# Table of defect formation energy, maximum shift of a host atom and outward shift of the neighbours for indium vacancies

The table below lists the defect formation energy, maximum shift of a host atom and outward shift of the neighbours of 11 indium vacancies, all calculated with PET-OMat-S in UPET.

```
crystal     crystal structure                                       defect  defect formation energy (eV)  max. shift of a host atom (Å)  mean outward shift of neighbours (Å)
AlGaIn2Sb4               P3m1   In vacancy (site 2 of 2), cell of 31 atoms                          1.97                            0.4                                -0.383
GaIn4Sb5                  I-4                 In vacancy, cell of 29 atoms                          2.09                            0.5                                -0.422
Sc3In              Cu3Au type                 In vacancy, cell of 31 atoms                          2.11                            0.0                                 0.017
GaInAsP                   R3m                 In vacancy, cell of 27 atoms                          2.42                            0.6                                -0.444
AlInSbAs                 P3m1  In vacancy (next to 4 As), cell of 35 atoms                          2.89                            0.3                                -0.227
Ga2InP3                 I-4m2                 In vacancy, cell of 29 atoms                          3.57                            0.3                                -0.296
ScInCS                   P3m1                 In vacancy, cell of 35 atoms                          3.59                            1.0                                 1.020
Al3InN4                  P3m1   In vacancy (site 2 of 2), cell of 47 atoms                          4.74                            0.2                                 0.081
In2CdS4                spinel                 In vacancy, cell of 27 atoms                          4.82                            1.0                                 0.521
AlIn2N3                  P3m1   In vacancy (site 2 of 2), cell of 23 atoms                          5.59                            0.2                                 0.150
ZnIn2O4                spinel                 In vacancy, cell of 27 atoms                          7.66                            0.2                                 0.197
```

As a rule, though not without exceptions, the crystals whose defect formation energy is higher are also those whose outward shift of the neighbours is larger. The comparison of the In vacancy in AlIn2N3 with the In vacancy in ScInCS runs against this pattern. Although the In vacancy in AlIn2N3 has a higher defect formation energy (5.59 eV versus 3.59 eV), its outward shift of the neighbours of 0.150 Å is smaller than that of the In vacancy in ScInCS (1.020 Å). Among the crystals in the table, the In vacancy in ScInCS has the largest outward shift of the neighbours, at 1.020 Å, and the In vacancy in GaInAsP the smallest, at -0.444 Å.